The 8 films with (11-20) faces that contain phosphorus in the following table were each treated with PET-MAD-S 1.6 in UPET 0.3.1, and the table shows the calculated surface energy and mean nearest-neighbour distance.

| crystal | crystal structure | film | surface energy (J/m²) | mean nearest-neighbour distance (Å) |
|---|---|---|---|---|
| In3AsPN(11-20) | P3m1 | 4.0 Å | 0.40 | 2.300 |
| Ta2AsP(11-20) | P-6m2 | 6.6 Å | 2.31 | 2.488 |
| AlInP2(11-20) | R3m | 4.0 Å | 0.67 | 2.347 |
| In2AsP(11-20) | R3m | 8.4 Å | 0.63 | 2.554 |
| Ga2AsP(11-20) | R3m | 8.0 Å | 0.74 | 2.362 |
| SrPdP(11-20) | P6_3/mmc | 6.1 Å | 1.10 | 2.591 |
| InBP2(11-20) | R3m | 5.4 Å | 0.33 | 2.071 |
| GaInAsP(11-20) | R3m | 8.1 Å | 0.56 | 2.433 |

- At the top of the range for mean nearest-neighbour distance is SrPdP(11-20), with 2.591 Å. At the bottom is InBP2(11-20), with 2.071 Å.
- There is a general tendency for the mean nearest-neighbour distance to rise with the surface energy: a higher surface energy mostly goes with a larger mean nearest-neighbour distance.
- Compare AlInP2(11-20) with GaInAsP(11-20): AlInP2(11-20) has the higher surface energy (0.67 J/m² against 0.56 J/m²) but the smaller mean nearest-neighbour distance (2.347 Å against 2.433 Å).